### Calculated ionisation energy, band gap and electron affinity for films with (11-20) faces

Here are ionisation energy, band gap and electron affinity for 13 films with (11-20) faces. All values come from WC calculations run in SIESTA 5.4.2. Structures come from an earlier relaxation with PBEsol.

```
crystal            crystal structure    film  ionisation energy (eV)  band gap (eV)  electron affinity (eV)
Al4C3(11-20)                    R-3m   5.0 Å                    4.60           0.20                    4.39
InBSbP(11-20)                   P3m1   5.8 Å                    4.81           0.25                    4.56
In2TeC(11-20)                    R3m   5.9 Å                    4.53           0.34                    4.20
VGaC2(11-20)                  P6_3mc   6.6 Å                    4.38           0.50                    3.87
GaInN2(11-20)                   P3m1   5.0 Å                    5.22           0.66                    4.56
Ga5As4P(11-20)                   R3m   7.9 Å                    4.96           1.02                    3.94
Pb2SeS(11-20)                   R-3m   8.5 Å                    4.54           1.15                    3.39
AlGaSbAs(11-20)                 P3m1   4.2 Å                    5.28           1.62                    3.67
GaIn4As5(11-20)                  R3m   4.2 Å                    5.14           1.63                    3.51
ZnCd2Te2Se(11-20)               P3m1   6.6 Å                    5.30           1.71                    3.59
GaN(11-20)                  wurtzite  11.1 Å                    5.87           1.90                    3.97
Mg2Zn3S5(11-20)                  R3m   7.7 Å                    6.21           3.07                    3.14
Y2ScAlO6(11-20)                P-6m2   7.0 Å                    5.00           3.25                    1.75
```

- Roughly speaking, electron affinity runs against band gap: a larger band gap mostly goes with a smaller electron affinity.
- Not every pair follows it. For GaN(11-20) the band gap is 1.90 eV and for Pb2SeS(11-20) it is 1.15 eV, but the electron affinity of GaN(11-20) (3.97 eV) is larger than that of Pb2SeS(11-20) (3.39 eV).
- Mean band gap: 0.35 eV for the 3 crystals that contain carbon, 1.63 eV for all others.
- Y2ScAlO6(11-20) comes out with the largest band gap, 3.25 eV. The smallest band gap belongs to Al4C3(11-20), at 0.20 eV.